### Band gaps of crystals of space group Amm2 that contain tin

The table lists band gaps for 8 crystals of space group Amm2 that contain tin, calculated with TPSS in VASP. All geometries come from a prior relaxation with PBEsol. The column of mean atomic mass was taken from the formulas, not computed.

| crystal | mean atomic mass (u) | band gap (eV) |
|---|---|---|
| SnPbSbCl | 120.8 | 0.00 |
| CdSnSbCl | 97.1 | 0.00 |
| GeSnSbCl | 87.1 | 0.00 |
| Co3NiSn2 | 78.8 | 0.00 |
| ZrHfSn2Pb4O12 | 76.4 | 2.40 |
| ZrSnPb2O6 | 72.0 | 2.36 |
| TiSnPb2O6 | 67.7 | 2.27 |
| Si14GeSn | 36.5 | 0.44 |

3 entries contain oxygen. Their band gap averages 2.34 eV, compared with 0.09 eV for the others. The band gap and the mean atomic mass tend to move in opposite directions across the table. The trend breaks for ZrHfSn2Pb4O12 and Si14GeSn. Although the band gap of ZrHfSn2Pb4O12 is larger, at 2.40 eV against 0.44 eV, its mean atomic mass of 76.4 u is higher than the 36.5 u of Si14GeSn.